Listed here are 9 crystals of three elements with their band gaps. The values were calculated with PBEsol, using FLEUR. The calculations start from structures relaxed beforehand with r2SCAN. The mean atomic mass is not a calculated result but follows directly from the formula.

| crystal | structure | band gap (eV) | mean atomic mass (u) |
|---|---|---|---|
| HfSnO3 | cubic perovskite | 1.690 | 69.0 |
| ZrTiO4 | I-4m2 | 2.222 | 33.8 |
| AlGaO3 | R3c | 3.941 | 28.9 |
| AlSbAs2 | P3m1 | 0.000 | 74.6 |
| MgZn3O4 | Amm2 | 1.252 | 35.6 |
| CoPtO2 | R-3m | 0.000 | 71.5 |
| GeSn3O8 | Cmmm | 0.983 | 46.4 |
| HgCdTe2 | P-4m2 | 0.000 | 142.1 |
| AgSiPb | P6_3/mmc | 0.000 | 114.4 |

As a rule, though not without exceptions, the crystals whose mean atomic mass is higher have the smaller band gap. Compared with MgZn3O4, HfSnO3 has the higher mean atomic mass (69.0 u against 35.6 u) and yet the larger band gap (1.690 eV against 1.252 eV). The 6 crystals that contain oxygen have a mean band gap of 1.681 eV, against 0.000 eV for the others.